**Data set: formation energy and mean nearest-neighbour distance of crystals that contain tin**

Here we report the formation energy and mean nearest-neighbour distance for 10 crystals that contain tin, all calculated with PBE+D3(BJ) using VASP.

| crystal | structure | formation energy (eV/atom) | mean nearest-neighbour distance (Å) |
|---|---|---|---|
| Ca6GeSnO2 | P4/mmm | -1.716 | 2.557 |
| MgSn5O6 | P4mm | -1.514 | 2.177 |
| CdSnO2 | Amm2 | -1.138 | 2.178 |
| NbSn3S8 | P-3m1 | -0.611 | 2.525 |
| MoSnS4 | P2_1/m | -0.572 | 2.479 |
| SnS2 | P6_3mc | -0.529 | 2.582 |
| TiSn3Se8 | P2/m | -0.499 | 2.645 |
| Sn4Te7Se | Pm | -0.160 | 2.938 |
| HgSnSe2 | P-6m2 | -0.092 | 2.695 |
| CdSnSbP | R3m | 0.004 | 2.592 |

A larger mean nearest-neighbour distance generally goes with a higher formation energy in this table. The tendency does not hold for Ca6GeSnO2 and CdSnO2. Although Ca6GeSnO2 has a larger mean nearest-neighbour distance (2.557 Å, against 2.178 Å for CdSnO2), its formation energy of -1.716 eV/atom is lower than the -1.138 eV/atom of CdSnO2. The mean nearest-neighbour distance of Sn4Te7Se (2.938 Å) is larger than that of CdSnSbP (2.592 Å), and still the formation energy of Sn4Te7Se, -0.160 eV/atom, is lower than the 0.004 eV/atom of CdSnSbP. This pair also runs against the tendency. Sn4Te7Se has the largest mean nearest-neighbour distance in the table, at 2.938 Å, and MgSn5O6 has the smallest, at 2.177 Å. Ca6GeSnO2 and SnS2 match closely in mean nearest-neighbour distance (2.557 Å against 2.582 Å) and still differ clearly in formation energy (-1.716 eV/atom against -0.529 eV/atom).